For 13 films that contain lithium, the table gives the mean nearest-neighbour distance and surface energy as calculated in UPET 0.3.1 at the PET-MAD-S 1.6 level.

```
crystal            crystal structure    film  mean nearest-neighbour distance (Å)  surface energy (J/m²)
LiMg2(10-10)                     R32   7.9 Å                               3.0387                   0.74
Li2Mg(100)                      Cmcm  12.2 Å                               2.9041                   0.59
LiAg2Sn(110)                 Heusler   4.6 Å                               2.7808                   0.64
LiCdAg2(110)                  P4/mmm   9.1 Å                               2.7477                   0.73
Li4MgHg2Ge(11-20)                R3m  11.4 Å                               2.7195                   0.64
RbLiS(100)                    P4/nmm   6.5 Å                               2.6858                   0.44
LiGaAg2(110)                 Heusler   6.6 Å                               2.6726                   0.82
Li2InSbSe4(100)                I-4m2   8.4 Å                               2.6358                   0.29
Li2Mg4CoAu(11-20)               R-3m   4.5 Å                               2.6151                   0.89
Li2GaPt(110)                   F-43m   6.3 Å                               2.5218                   1.00
BaLi4P2(110)                I4_1/amd   8.2 Å                               2.4532                   0.87
LiAlO2(001)                 P4_12_12   4.7 Å                               1.7275                   1.82
LiC(010)                        Immm  16.9 Å                               1.7212                   0.95
```

The mean nearest-neighbour distance is largest for LiMg2(10-10), at 3.0387 Å, and smallest for LiC(010), at 1.7212 Å. The surface energy and the mean nearest-neighbour distance tend to move in opposite directions: a higher surface energy usually comes with a smaller mean nearest-neighbour distance. The tendency does not hold for LiMg2(10-10) and Li2InSbSe4(100). Although LiMg2(10-10) has a higher surface energy (0.74 J/m² against 0.29 J/m²), its mean nearest-neighbour distance of 3.0387 Å is larger than the 2.6358 Å of Li2InSbSe4(100).